Crystals of space group I-42d, calculated Poisson's ratio and lattice parameter a

Below are the Poisson's ratio and lattice parameter a of 6 crystals of space group I-42d. The values come from r2SCAN+D3(BJ) calculations done in VASP 6.6.1, not from measurement. The mean atomic mass is listed for reference and follows from the formula, not from any calculation.

| crystal | mean atomic mass (u) | Poisson's ratio | a (Å) |
|---|---|---|---|
| CdSnAs2 | 95.2 | 0.3081 | 6.1112 |
| MgSnAs2 | 73.2 | 0.3057 | 6.0545 |
| MgGeAs2 | 61.7 | 0.2969 | 5.9298 |
| MgSiAs2 | 50.6 | 0.2963 | 5.8868 |
| Si2SnC | 46.7 | 0.2237 | 5.2334 |
| Si2GeC | 35.2 | 0.1918 | 4.9595 |

The order by lattice parameter a and the order by Poisson's ratio are identical for every crystal in the table. The mean Poisson's ratio is 0.2373 among the 3 crystals that contain silicon and 0.3036 among all others.